On the mean nearest-neighbour distance and formation energy of crystals that contain iridium

This table holds calculated mean nearest-neighbour distance and formation energy for 16 crystals that contain iridium, obtained with PBEsol in VASP. The mean atomic mass came from the formula, not from the calculations.

| crystal | mean nearest-neighbour distance (Å) | formation energy (eV/atom) | mean atomic mass (u) |
|---|---|---|---|
| PdIr (P-3m1) | 2.70 | 0.0719 | 149 |
| Ni2Ir3Ru (P3m1) | 2.55 | 0.0513 | 133 |
| Cu6PtIr (P-6m2) | 2.56 | 0.0282 | 96 |
| IrMo3 (Pm-3n) | 2.54 | -0.1043 | 120 |
| Al4Ir2Ru2Mo (P3m1) | 2.49 | -0.1051 | 88 |
| CoIrRuW (Pmmm) | 2.63 | -0.1616 | 134 |
| TiIr3Ru3Mo (P4mm) | 2.68 | -0.3297 | 128 |
| Ga12CoIr3 (Amm2) | 2.41 | -0.3440 | 92 |
| Ir3W (P6_3/mmc) | 2.71 | -0.3635 | 190 |
| Al8NiAgIr2 (C222) | 2.53 | -0.4259 | 64 |
| TiAl8Ir3 (Cmmm) | 2.57 | -0.4633 | 70 |
| Ni3IrSi4 (Cc) | 2.30 | -0.6403 | 60 |
| NiPdPt2Ir4Si8 (Cm) | 2.39 | -0.7412 | 97 |
| IrSnO4 (I4_1md) | 2.00 | -1.2633 | 62 |
| IrMoO5 (Pmma) | 1.91 | -1.3963 | 53 |
| IrRuMo2O8 (P2/m) | 1.95 | -1.5067 | 51 |

Crystals with a larger mean nearest-neighbour distance mostly had a higher mean atomic mass as well. TiAl8Ir3 and NiPdPt2Ir4Si8 went against this. TiAl8Ir3 had the larger mean nearest-neighbour distance, 2.57 Å against 2.39 Å, but its mean atomic mass, 70 u, was lower than the 97 u of NiPdPt2Ir4Si8.